We have now calculated the bulk modulus, formation energy and net spin moment per atom for 6 crystals that contain praseodymium, using PBE in VASP, and the results are collected in the table. The mean atomic mass in the table follows from the formula alone, so no calculation was needed for it.

| crystal | structure | bulk modulus (GPa) | formation energy (eV/atom) | mean atomic mass (u) | net moment per atom (μB) |
|---|---|---|---|---|---|
| PrTl3 | Cu3Au type | 41.1 | −0.3377 | 188.51 | 0.648 |
| PrMg2Cd | Heusler | 36.6 | −0.1607 | 75.48 | 0.615 |
| PrMg3 | Fm-3m | 39.5 | −0.0482 | 53.46 | 0.611 |
| PrCd3 | Fm-3m | 46.3 | −0.3111 | 119.53 | 0.602 |
| PrMgCd2 | Heusler | 47.6 | −0.3230 | 97.51 | 0.597 |
| Pr2TiAlO6 | R-3 | 153.0 | −3.2456 | 45.27 | 0.500 |

Where the bulk modulus is higher, the net spin moment per atom is usually smaller. Compare PrTl3 with PrMg2Cd. The bulk modulus is higher for PrTl3 (41.1 GPa against 36.6 GPa), but the net spin moment per atom of PrTl3 is larger (0.648 μB against 0.615 μB).